Calculated electron affinity, ionisation energy and band gap for films with (110) faces

This data set lists the electron affinity, ionisation energy and band gap of 8 films with (110) faces, all calculated with PBE+D4 in CP2K. The geometries were not relaxed with the method used for the values here, but with PBEsol.

```
crystal	crystal structure	film	electron affinity (eV)	ionisation energy (eV)	band gap (eV)
InP(110)	zinc blende	18.7 Å	4.284	5.285	1.001
GaP(110)	zinc blende	7.7 Å	4.164	5.364	1.201
InAs(110)	zinc blende	10.8 Å	4.161	4.833	0.672
AlSb(110)	zinc blende	4.4 Å	3.829	5.259	1.430
GaB2As3(110)	Cmc2_1	10.7 Å	3.820	4.691	0.871
AlCuTe2(110)	I-42d	4.2 Å	3.664	5.443	1.778
ZnCdTe2(110)	I-42d	8.9 Å	3.177	4.894	1.716
NaCl(110)	rock salt	4.0 Å	2.087	6.576	4.489
```

There is a tendency, with some exceptions, for the band gap to be larger in crystals where the ionisation energy is higher. Compare InP(110) with ZnCdTe2(110). Although InP(110) has the higher ionisation energy (5.285 eV, against 4.894 eV for ZnCdTe2(110)), its band gap of 1.001 eV is smaller than the 1.716 eV of ZnCdTe2(110). The band gap ranges from 0.672 eV for InAs(110) to 4.489 eV for NaCl(110).